**Crystals that contain sodium: minimum direct gaps**

We report calculated minimum direct gaps for 8 crystals that contain sodium. Calculations used G0W0@PBE in VASP 6.6.1. All structures had been relaxed with PBE prior to these calculations. The mean atomic mass column is obtained from composition alone, not from the calculations.

| crystal | structure | minimum direct gap (eV) | mean atomic mass (u) |
|---|---|---|---|
| Na2CaOF2 | P4/mmm | 4.514 | 23.34 |
| NaAlH4 | I4_1/a | 7.214 | 9.00 |
| RbNaH2O2 | Pm | 5.249 | 23.75 |
| NaSn2BiO6 | P4mm | 2.918 | 56.54 |
| NaBr | rock salt | 6.685 | 51.45 |
| NaSbSeS | R3m | 1.663 | 63.95 |
| Na2LiF3 | P-3m1 | 10.839 | 18.32 |
| NaLiC2 | Imm2 | 5.738 | 13.49 |

A higher mean atomic mass is mostly accompanied by a smaller minimum direct gap. For NaBr and Na2CaOF2 the trend does not hold: NaBr has the higher mean atomic mass (51.45 u, 23.34 u for Na2CaOF2), and its minimum direct gap of 6.685 eV is larger than the 4.514 eV of Na2CaOF2.